## Lattice parameter a and density for a set of crystals with the antifluorite structure

This table gives calculated values of the lattice parameter a and density for 10 crystals with the antifluorite structure. The calculations used PBE as implemented in VASP 6.6.1. The mean atomic mass in the table is not a result of the calculations but follows directly from the chemical formula.

```
crystal,a (Å),mean atomic mass (u),density (g/cm³)
Y2Zr,7.4186,89.68,4.38
Ga2Cl,7.0784,58.30,3.28
Ca2Ir,6.8958,90.79,5.52
P2Te,6.5405,63.18,4.50
Mo2Te,6.2419,106.50,8.72
Hg2O,6.1116,139.06,12.14
Ti2Co,5.7867,51.56,5.30
Cr2Pd,5.7322,70.14,7.42
W2S,5.7298,133.25,14.11
Mn2Ni,5.6845,56.19,6.09
```

On the whole, the crystals whose lattice parameter a is larger are those whose density is lower. Hg2O and Mn2Ni go against this tendency. The lattice parameter a of Hg2O is larger (6.1116 Å against 5.6845 Å), while its density is higher: 12.14 g/cm³ against 6.09 g/cm³. For Cr2Pd the lattice parameter a is 5.7322 Å and for W2S it is 5.7298 Å, almost the same. Their density, at 7.42 g/cm³ and 14.11 g/cm³, is clearly different.

Volumes from PBE are usually a little larger than measured ones, which makes the densities slightly too low.